**Table of volume per atom and lattice parameter c for crystals of space group Pnma that contain germanium**

This entry gives volume per atom and lattice parameter c for 8 crystals of space group Pnma that contain germanium. The values come from PBE calculations in CP2K. Mean atomic mass comes from the formula alone, not from the calculations. With PBE, expect slightly large volumes and slightly low densities compared with measurement.

| crystal | volume per atom (Å³) | mean atomic mass (u) | c (Å) |
|---|---|---|---|
| PtGe | 17.00 | 133.86 | 6.1857 |
| PdGe | 16.84 | 89.53 | 6.3536 |
| RhGe | 15.75 | 87.77 | 6.5069 |
| MoGe2 | 16.23 | 80.40 | 8.6744 |
| CoGe | 13.42 | 65.78 | 6.1353 |
| NiGe | 13.98 | 65.66 | 5.8857 |
| TiNiGe | 14.14 | 59.73 | 7.1829 |
| Al2GeO5 | 11.33 | 25.82 | 7.7044 |

The lattice parameter c of MoGe2 is 8.6744 Å, the largest here. The lattice parameter c of NiGe is 5.8857 Å, the smallest here. Sorting by mean atomic mass does not put the lattice parameter c in any clear order.